The table lists the mean nearest-neighbour distance, minimum direct gap and effective hole mass of 9 single layers, calculated with MS2 in GPAW 26.7.0.

| crystal | mean nearest-neighbour distance (Å) | minimum direct gap (eV) | hole mass (mₑ) |
|---|---|---|---|
| HfS2 | 2.5408 | 2.32 | 0.268 |
| GeSeS | 2.4602 | 1.03 | 0.509 |
| WTe2 | 2.7019 | 1.24 | 0.407 |
| SnI2 | 3.1855 | 2.58 | 0.950 |
| TiSn2Se3S3 | 2.5296 | 0.92 | 0.240 |
| GaSe | 2.4557 | 2.59 | 3.211 |
| GeI2 | 2.9950 | 2.73 | 0.817 |
| Sc2Te2Se | 2.7870 | 1.47 | 0.221 |
| CdI2 | 2.9921 | 3.05 | 0.791 |

Ranked by minimum direct gap, the crystals largely follow the same ranking in effective hole mass, but the match is not exact. HfS2 is an exception to this: its minimum direct gap is larger than that of GeSeS (2.32 eV against 1.03 eV), yet its effective hole mass is smaller (0.268 mₑ against 0.509 mₑ). The effective hole mass ranges from 0.221 mₑ for Sc2Te2Se to 3.211 mₑ for GaSe.